# Worked example: minimum direct gap and mean nearest-neighbour distance of sheets that contain bismuth

For 12 sheets that contain bismuth, the minimum direct gap and mean nearest-neighbour distance are given in the following table. The values were obtained from calculations with PBEsol in GPAW 26.7.0.

```
crystal	minimum direct gap (eV)	mean nearest-neighbour distance (Å)
InBiBr6	3.0	2.7113
BiPN2F2	2.6	1.6823
BiAsN2F2	2.4	1.8210
BiSbN2F2	2.1	2.0661
Bi2TeSeS	1.3	2.8777
InBi2SbSe6	1.1	2.7874
Sc3BiTe3Se3	1.1	2.7302
GeBi2Te3Se	0.9	2.9486
InBiTe2Se	0.8	2.9364
In2BiSbTe3Se3	0.6	2.7662
CdSnBi4Te8	0.4	2.9935
HgSnBi4Te8	0.3	2.9952
```

The minimum direct gap ranges from 0.3 eV for HgSnBi4Te8 to 3.0 eV for InBiBr6. A larger mean nearest-neighbour distance mostly goes with a smaller minimum direct gap in this table, but not in every case. An exception to this tendency is formed by InBiBr6 and BiAsN2F2. The mean nearest-neighbour distance of InBiBr6 is larger (2.7113 Å against 1.8210 Å), yet its minimum direct gap (3.0 eV) is larger than that of BiAsN2F2 (2.4 eV). For the 7 crystals that contain tellurium, the minimum direct gap averages 0.8 eV. The remaining crystals average 2.2 eV. If InBiBr6 is compared with Sc3BiTe3Se3, almost equal values of mean nearest-neighbour distance are found, 2.7113 Å and 2.7302 Å. The minimum direct gap is clearly different, though: 3.0 eV and 1.1 eV.